Crystals that contain calcium, band gap and density

The table holds the band gap and density of 7 crystals that contain calcium. All values are my own calculations with BLYP, run in SIESTA. Band gaps calculated with BLYP are usually smaller than measured ones. Keep in mind that calculations of this kind do not establish that the crystals can be made. Some exist only on paper.

| crystal | band gap (eV) | density (g/cm³) |
|---|---|---|
| Ca3MgO (Pm-3m) | 0.000 | 2.1 |
| CaMgCuS3 (P-62m) | 0.000 | 2.8 |
| CaMgCdS3 (P-62m) | 1.544 | 3.1 |
| BaCaTi2O6 (P4/mmm) | 1.748 | 4.8 |
| CaZrAs2 (R-3m) | 0.000 | 4.8 |
| CaHfO3 (cubic perovskite) | 3.593 | 6.2 |
| BaCaHf2O6 (P4/mmm) | 3.538 | 7.1 |

- I see the band gap and the density rising together in most cases: a crystal with a larger band gap usually has a higher density.
- An exception I find is CaMgCdS3, whose band gap (1.544 eV) is larger than that of CaZrAs2 (0.000 eV) while its density (3.1 g/cm³) is lower than that of CaZrAs2 (4.8 g/cm³).
- Averaged over the 4 crystals that contain oxygen, the band gap is 2.220 eV. For the rest it is 0.515 eV.